Palladium-doped crystals, with calculated maximum gap near the Fermi level, distance to the site's neighbours and change in volume per atom

Calculated data: maximum gap near the Fermi level, distance to the site's neighbours and change in volume per atom of 8 palladium-doped crystals. Method: r2SCAN+rVV10. Program: unnamed code.

| crystal | crystal structure | defect | max. gap near the Fermi level (eV) | mean distance to neighbours (Å) | change in volume (%) |
|---|---|---|---|---|---|
| ZnSnP2 | I-42d | Pd-doped, cell of 32 atoms | 0.69 | 2.332 | -2.12 |
| HfS2 | CdI2 type | Pd-doped, cell of 27 atoms | 0.93 | 2.439 | -1.49 |
| Sb2S3 | Pnma | Pd-doped, cell of 40 atoms | 0.65 | 2.425 | -0.71 |
| ZnTe | wurtzite | Pd-doped, cell of 36 atoms | 1.46 | 2.625 | -0.43 |
| NiO2 | CdI2 type | Pd-doped, cell of 54 atoms | 1.21 | 1.968 | 0.97 |
| SiC | P6_3mc | Pd-doped, cell of 48 atoms | 0.43 | 2.066 | 1.24 |
| ZnO | zinc blende | Pd-doped, cell of 32 atoms | 0.81 | 2.147 | 1.48 |
| Bi2SeO2 | I4/mmm | Pd-doped, cell of 25 atoms | 1.12 | 2.532 | 3.05 |

There is no clear link between maximum gap near the Fermi level and change in volume per atom here. The largest change in volume per atom is that of Pd-doped Bi2SeO2, at 3.05 %. The smallest change in volume per atom is that of Pd-doped ZnSnP2, at -2.12 %. Split the table by whether the crystals contain oxygen. The 3 that do have a mean change in volume per atom of 1.83 %. The others average -0.70 %.